The table below collects the maximum atomic spin moments for 8 crystals that contain manganese, computed with PBE in CP2K. Before any of these calculations, the crystal structures had been relaxed with PBEsol, which is another method. Keep in mind that the mean atomic mass is not an output of the calculations, because the formula fixes it.

```
crystal    structure  mean atomic mass (u)  max. spin moment of an atom (μB)
VMn          WC type                 52.94                             1.642
MnW2B2        P4/mbm                 88.85                             2.168
MnCdSe2         C2/m                 81.32                             4.576
MnS2            Pnnm                 39.69                             1.294
MnW           P4/mmm                119.39                             0.976
Mn2ZnTe3       P-3m1                 93.01                             4.173
Ti2MnPbO6     P4/mmm                 45.39                             4.881
MnCoPt          I4mm                102.98                             3.238
```

Sorting these crystals by maximum atomic spin moment tells us nothing clear about their mean atomic mass. Of all the crystals here, Ti2MnPbO6 gives the largest maximum atomic spin moment, 4.881 μB, and MnW the smallest maximum atomic spin moment, 0.976 μB.